The values in the table come from PBEsol calculations in Quantum ESPRESSO and give the mean nearest-neighbour distance and minimum direct gap of 8 films that contain titanium.

```
crystal        crystal structure    film  mean nearest-neighbour distance (Å)  minimum direct gap (eV)
TiSiO4(100)                 C2/m   8.9 Å                                 1.78                    1.726
KLaTiO4(100)              P4/nmm   5.7 Å                                 2.09                    2.594
TiO2(001)               I4_1/amd  19.1 Å                                 1.93                    1.765
HfTiO4(100)                 C2/m  15.2 Å                                 1.94                    2.522
KLaTi2O6(100)              I-42m   8.2 Å                                 1.99                    2.341
ZrTiO4(100)                 C2/m   5.1 Å                                 1.96                    2.483
Li2TiF6(001)            P4_2/mnm  13.4 Å                                 1.89                    4.733
TiPdSi2(010)              Pmc2_1   4.8 Å                                 2.41                    0.216
```

In this table, the minimum direct gap does not follow the mean nearest-neighbour distance in any clear way.